Using PBEsol in GPAW, we computed the band gaps of 9 crystals of space group Cm that contain nitrogen. The table summarizes these results. The geometries come from an earlier relaxation with PBE. The calculations do not produce the mean atomic mass. We obtain it from the formula of each crystal.

| crystal | band gap (eV) | mean atomic mass (u) |
|---|---|---|
| Tl3Se2SN | 0.2 | 117 |
| GaIn3N4 | 0.0 | 59 |
| Ga3InN4 | 0.9 | 48 |
| ScInN2 | 1.4 | 47 |
| AlIn2BN4 | 0.6 | 40 |
| ScGaN2 | 2.5 | 36 |
| Al3Ga2InN6 | 2.0 | 35 |
| Sc2Al3InN6 | 1.6 | 31 |
| ScAlN2 | 2.8 | 25 |

In most cases, the crystals with a higher mean atomic mass have a smaller band gap. ScGaN2 and Sc2Al3InN6 form an exception. ScGaN2 leads in mean atomic mass, with 36 u against 31 u. Its band gap is larger nonetheless, with 2.5 eV against 1.6 eV. Among these crystals, the band gap is largest for ScAlN2 (2.8 eV). It is smallest for GaIn3N4 (0.0 eV).